Results of a calculation of band gap, estimated Vickers hardness and Debye temperature for crystals of two elements

For this numerical experiment the band gap, estimated Vickers hardness and Debye temperature of 11 crystals of two elements were calculated with GFN1-xTB, using tblite 0.8.0, and the results are collected in the following table. The column giving the mean atomic mass is determined by the formula of each crystal rather than by the calculations.

| crystal | mean atomic mass (u) | band gap (eV) | estimated Vickers hardness (GPa) | elastic Debye temperature (K) |
|---|---|---|---|---|
| SiGe7 (Amm2) | 67.06 | 0.0 | 4.0 | 276.93 |
| Ge3C (R3m) | 57.48 | 0.0 | 4.4 | 300.34 |
| Ge7Sn (Cm) | 78.39 | 0.0 | 4.4 | 269.80 |
| Ge3C (P3m1) | 57.48 | 0.0 | 4.8 | 313.20 |
| Ge7C (P-43m) | 65.05 | 0.0 | 5.5 | 322.12 |
| SiGe (P-6m2) | 50.36 | 0.3 | 5.6 | 374.65 |
| SiGe (Pm) | 50.36 | 0.2 | 5.8 | 378.27 |
| Si7Ge5 (P3m1) | 46.65 | 0.3 | 5.8 | 394.55 |
| Si7Sn (Amm2) | 39.41 | 0.0 | 6.0 | 435.00 |
| Si5Ge3 (P-43m) | 44.79 | 0.2 | 6.2 | 415.99 |
| GeC3 (P-4m2) | 27.17 | 3.2 | 30.4 | 995.86 |

At the upper end of the Debye temperature values stands GeC3 with 995.86 K, and at the lower end stands Ge7Sn with 269.80 K. As a rule, though not without exceptions, the crystals with a higher Debye temperature are also those with a higher estimated Vickers hardness. One pair that departs from this trend is SiGe7 and Ge7Sn. Although the Debye temperature of SiGe7 is higher (276.93 K compared with 269.80 K), its estimated Vickers hardness of 4.0 GPa is lower than the 4.4 GPa found for Ge7Sn.